The table collects PBEsol results from VASP 6.6.1 for the mean nearest-neighbour distance and minimum direct gap of 12 crystals of space group R3m. Unlike the other columns, the mean atomic mass comes directly from the formula rather than from the calculations.

| crystal | mean nearest-neighbour distance (Å) | mean atomic mass (u) | minimum direct gap (eV) |
|---|---|---|---|
| ZnPbTe2 | 2.747 | 131.94 | 1.42 |
| AgBiSe2 | 2.668 | 118.70 | 1.17 |
| Al5BiSb4 | 2.677 | 83.09 | 0.87 |
| GeSe | 2.667 | 75.80 | 0.28 |
| InAgPt3O8 | 2.050 | 71.99 | 0.67 |
| Zn4Cd3Se3S4 | 2.402 | 68.85 | 0.68 |
| SiGe9 | 2.436 | 68.18 | 0.15 |
| Al3Ga4As6P | 2.433 | 60.02 | 0.77 |
| Mg2SbCl | 2.630 | 51.45 | 0.62 |
| Al2Ga3As2P3 | 2.383 | 50.59 | 1.22 |
| SrCaTi2O6 | 2.014 | 31.94 | 2.14 |
| CaMgSO | 2.411 | 28.11 | 2.09 |

ZnPbTe2 has the largest mean nearest-neighbour distance in the table (2.747 Å), and SrCaTi2O6 has the smallest mean nearest-neighbour distance (2.014 Å). The data show a broad trend in which the mean nearest-neighbour distance is larger where the mean atomic mass is higher. Compared with Mg2SbCl, InAgPt3O8 has a higher mean atomic mass (71.99 u against 51.45 u) but a smaller mean nearest-neighbour distance (2.050 Å against 2.630 Å), contrary to the trend. Zn4Cd3Se3S4 and Al3Ga4As6P form a further counterexample. Although Zn4Cd3Se3S4 has the higher mean atomic mass (68.85 u versus 60.02 u), it has a smaller mean nearest-neighbour distance, with 2.402 Å against 2.433 Å for Al3Ga4As6P.